# Comparing minimum direct gaps among crystals that contain selenium

Using Quantum ESPRESSO with rev-vdW-DF2, the minimum direct gaps were calculated for 9 crystals that contain selenium, and the results are gathered in the table. Only the mean atomic mass is not computed here. It is fixed by the formula of each crystal.

```json
[
  {"crystal": "Pb2TeSe (P4/nmm)", "mean atomic mass (u)": 155.2, "minimum direct gap (eV)": 0.4},
  {"crystal": "ZnPbSe2 (Cm)", "mean atomic mass (u)": 107.6, "minimum direct gap (eV)": 1.0},
  {"crystal": "ZrSnSe4 (P-3m1)", "mean atomic mass (u)": 87.6, "minimum direct gap (eV)": 0.8},
  {"crystal": "Al2SeS (P-6m2)", "mean atomic mass (u)": 41.2, "minimum direct gap (eV)": 2.2},
  {"crystal": "ZnGeSeS (P-6m2)", "mean atomic mass (u)": 62.3, "minimum direct gap (eV)": 0.5},
  {"crystal": "LiGa3As2Se2 (P-4m2)", "mean atomic mass (u)": 65.5, "minimum direct gap (eV)": 0.5},
  {"crystal": "Zn3SeC (R32)", "mean atomic mass (u)": 57.4, "minimum direct gap (eV)": 1.0},
  {"crystal": "Al4TeSe2S (P3m1)", "mean atomic mass (u)": 53.2, "minimum direct gap (eV)": 1.1},
  {"crystal": "Mo2SeS3 (Cm)", "mean atomic mass (u)": 61.2, "minimum direct gap (eV)": 1.5}
]
```

Looking down the table, the crystals with a higher mean atomic mass mostly show a smaller minimum direct gap. Not every crystal follows this pattern. Compare ZnPbSe2 and ZnGeSeS, whose mean atomic mass values are 107.6 u and 62.3 u, respectively. Although the mean atomic mass of ZnPbSe2 is higher, its minimum direct gap (1.0 eV) is larger than that of ZnGeSeS (0.5 eV). Of the crystals in the table, 4 contain sulfur. Their mean minimum direct gap is 1.3 eV, against 0.7 eV for the others. Although ZnGeSeS and Mo2SeS3 are almost identical in mean atomic mass (62.3 u versus 61.2 u), they differ noticeably in minimum direct gap (0.5 eV versus 1.5 eV). Of all entries, Al2SeS shows the largest minimum direct gap, 2.2 eV, and Pb2TeSe the smallest, 0.4 eV.